We calculated the band gaps for 14 crystals of three elements and collected the results in the table below. The method was PBE+D3(BJ), and the program was GPAW 26.7.0. Before these calculations, the crystal structures had been relaxed with LDA. The mean atomic mass depended only on the formula, so it was not part of the calculated results.

| crystal | structure | mean atomic mass (u) | band gap (eV) |
|---|---|---|---|
| Hg4PbSe5 | Imm2 | 140.4 | 0.620 |
| BiSeI | Pnma | 138.3 | 1.477 |
| CuAuSn2 | R-3 | 124.5 | 0.000 |
| BiSeBr | Pnma | 122.6 | 1.475 |
| BiSeCl | Pnma | 107.8 | 1.599 |
| Cd3PbSe4 | Cm | 107.5 | 1.062 |
| Bi2SbS3 | P-3m1 | 106.0 | 0.000 |
| Cd4PbSe5 | Imm2 | 105.2 | 1.338 |
| InSbSe2 | I4/mcm | 98.6 | 0.000 |
| SrAgAs | P6_3/mmc | 90.1 | 0.000 |
| GaInSe2 | I4/mcm | 85.6 | 0.000 |
| ZnCdSe2 | R3m | 83.9 | 0.833 |
| Al2InAs3 | I-4m2 | 65.6 | 1.215 |
| CuBSe2 | I-42d | 58.1 | 1.620 |

We looked for a trend between the band gap and the mean atomic mass and did not find one in this table. For the series BiSeCl 1.599 eV, BiSeBr 1.475 eV, BiSeI 1.477 eV, we replaced one element by the next one down its group. The band gap changed direction along the way.

Band gaps calculated with PBE+D3(BJ) are usually smaller than measured ones.